## Crystals that contain niobium and their band gaps

Below, the table shows the band gaps of 7 crystals that contain niobium, as we calculate them with PBEsol+U in SIESTA. For the geometry, we rely on a prior relaxation with r2SCAN. Unlike the other columns, the mean atomic mass is not a calculated result but follows from the formula.

```
crystal	mean atomic mass (u)	band gap (eV)
TaNbAs2O10 (Pm)	41.7	0.47
TaNbV2O10 (Pm)	38.3	0.78
TaNbSb2O10 (Pm)	48.4	1.05
TaNb2VO10 (Pm)	41.3	1.57
TaNbP2O10 (Pm)	35.4	1.99
CaNbVO6 (Cm)	31.1	2.79
CaNbVO6 (P-1)	31.1	2.89
```

The band gap and the mean atomic mass mostly move in opposite directions: a larger band gap usually comes with a lower mean atomic mass. The trend breaks for TaNbSb2O10 and TaNbAs2O10. Although the band gap of TaNbSb2O10 is larger (1.05 eV, compared with 0.47 eV for TaNbAs2O10), the mean atomic mass of TaNbSb2O10 is higher (48.4 u, compared with 41.7 u). The series TaNbP2O10 1.99 eV, TaNbAs2O10 0.47 eV, TaNbSb2O10 1.05 eV replaces one element by the next one down its group, yet the band gap does not change in one direction throughout.